### Computed Debye temperature and elastic constant C44 of crystals that contain germanium

For 16 crystals that contain germanium, the table gives the Debye temperature and elastic constant C44 that UPET 0.3.1 yields at the PET-OMat-S level.

```
crystal     structure  elastic Debye temperature (K)  C44 (GPa)
Ge7C5              R3                         571.18       72.7
Si4Ge2SnC3      I-4m2                         514.01       96.7
RuGe        CsCl type                         353.17       40.7
Zr4Ir7Ge6       Im-3m                         352.85       97.6
GeO2           P3_121                         351.83       34.4
Ta6Si2Ge        P-62m                         326.75      104.5
ZrAgGe2        P4/nmm                         314.30       57.3
Fe6PtGe        P4/mmm                         306.08       91.0
NiGeTeS           R3m                         266.54       38.4
TiMoGe           P3m1                         257.89       31.7
NiGe2        fluorite                         246.75       18.3
PdPtGe          I-4m2                         233.68       44.9
GePb4C3         P-4m2                         219.42       36.3
LaInGe          P-6m2                         203.98       38.4
Zn2NiAuGe2        R3m                         191.63       19.2
Zn2AuPdGe2        R3m                         133.44        8.1
```

Where the Debye temperature is higher, the elastic constant C44 is usually higher too. One exception involves GeO2 and PdPtGe. The Debye temperature of GeO2 is higher (351.83 K against 233.68 K), but its elastic constant C44 is lower (34.4 GPa against 44.9 GPa).